Calculated values of basal-plane phonon-limited resistivity at 300 K, electron mean free path at 300 K and product of resistivity and mean free path for crystals of space group I4/mmm

Calculations with r2SCAN in the unnamed plane-wave code gave the basal-plane phonon-limited resistivity at 300 K, electron mean free path at 300 K and product of resistivity and mean free path of 12 crystals of space group I4/mmm, which are listed in the table. No calculation was needed for the mean atomic mass, which followed from the formula.

```
crystal	basal-plane phonon-limited resistivity at 300 K (μΩ cm)	electron mean free path at 300 K (nm)	mean atomic mass (u)	resistivity × mean free path (×10⁻¹⁶ Ω m²)
CuAg2	3	34.4	93.1	8.330
Al3Cu	4	14.5	36.1	6.141
TiMo2	8	8.7	79.9	7.767
Pt3W	15	6.0	192.3	9.498
BaRh2As2	37	4.1	98.6	14.703
SrPd2Ge2	35	4.1	89.1	11.327
TaAs2	17	5.2	110.3	7.564
Zr3C2N	16	9.9	52.0	14.081
Au	3	30.5	197.0	8.554
V2Al	21	4.0	43.0	10.609
Ti2Pd	14	7.8	67.4	11.344
AgPt3	20	5.7	173.3	7.681
```

Crystals with a longer electron mean free path at 300 K mostly had a lower basal-plane phonon-limited resistivity at 300 K. Zr3C2N and Ti2Pd went against this tendency. Zr3C2N had the longer electron mean free path at 300 K (9.9 nm against 7.8 nm), yet its basal-plane phonon-limited resistivity at 300 K (16 μΩ cm) was higher than that of Ti2Pd (14 μΩ cm). CuAg2 had the longest electron mean free path at 300 K, at 34.4 nm, and V2Al the shortest, at 4.0 nm.